Band gap and formation energy of crystals of space group Cm that contain oxygen, computed values

The band gap and formation energy of the 13 crystals of space group Cm that contain oxygen in the following table are calculated values, obtained with PBE as implemented in CP2K 2026.2.

```
crystal,band gap (eV),formation energy (eV/atom)
MgSnO2,0.0,-1.67
MnCdO2,0.0,-1.23
MgZnCd2Co2O6,0.0,-1.17
MnZn2Cd3O6,0.0,-1.20
HfTi2NbO8,0.0,-3.00
BaSrTiPbO6,1.3,-2.38
TiSiN2O,2.0,-1.70
HfGeN2O,2.4,-1.31
NaLi3Ta2Nb2O12,3.6,-2.52
Na3LiC2O6,3.8,-1.72
Sc2TiSiO7,4.0,-3.21
Sc2ZrSiO7,4.4,-3.24
Sc2HfSiO7,4.4,-3.30
```

The formation energy and the band gap tend to move in opposite directions: where the formation energy is higher, the band gap is mostly smaller. This is not without exceptions. HfGeN2O, whose formation energy of −1.31 eV/atom is higher than that of HfTi2NbO8 (−3.00 eV/atom), has a band gap of 2.4 eV, which is larger than the 0.0 eV of HfTi2NbO8. Taken separately, the 3 crystals that contain scandium average 4.3 eV in band gap, and the rest average 1.3 eV.